**Volume per atom, elastic constant C44, elastic constant C11 and shear modulus in crystals of space group R3m that contain bismuth**

For 6 crystals of space group R3m that contain bismuth, volume per atom, elastic constant C44, elastic constant C11 and shear modulus were calculated with PBEsol, using VASP. The table gives the results.

| crystal | volume per atom (Å³) | C44 (GPa) | C11 (GPa) | shear modulus (GPa) |
|---|---|---|---|---|
| InCdBiTe | 36.151 | 12.8 | 60.6 | 15 |
| GaInBiAs | 29.902 | 19.6 | 81.4 | 22 |
| AgBiPI | 25.711 | 9.3 | 82.4 | 12 |
| BiSb | 32.274 | 24.8 | 91.6 | 23 |
| Y2CoAgBi2 | 23.544 | 46.8 | 130.0 | 41 |
| AlBBiAs | 21.820 | 36.3 | 143.7 | 46 |

The table shows a tendency: a higher elastic constant C11 goes mostly with a smaller volume per atom. BiSb and GaInBiAs go against this. BiSb has the higher elastic constant C11 (91.6 GPa against 81.4 GPa), yet its volume per atom is larger: 32.274 Å³ against 29.902 Å³. The volume per atom ranges from 21.820 Å³ for AlBBiAs to 36.151 Å³ for InCdBiTe.